Maximum zone-centre phonon frequency without LO shift and density of states near the Fermi level for a set of crystals of two elements

The following table collects the calculated maximum zone-centre phonon frequency without LO shift and density of states near the Fermi level of 11 crystals of two elements. The calculations were carried out in Quantum ESPRESSO 7.5 at the vdW-DF3-opt2 level.

```
crystal	max. phonon at Γ, no LO shift (cm⁻¹)	DOS within 0.2 eV of the Fermi level (states/eV per atom)
Ag3Hg (Cu3Au type)	146.97	0.276
InAg3 (Cu3Au type)	150.82	0.306
NiPt (CsCl type)	213.64	1.718
AlNi (CsCl type)	295.74	0.407
VGa (Cmcm)	312.00	0.590
AlRu (CsCl type)	314.11	0.797
TaAl3 (I4/mmm)	352.98	0.169
TiS2 (rutile)	399.10	0.133
NbN (WC type)	540.36	0.120
Zr3C2 (P-3m1)	565.58	0.511
MoB (Cmcm)	683.75	0.453
```

For the crystals in the table, the density of states near the Fermi level does not follow the maximum zone-centre phonon frequency without LO shift in any evident way.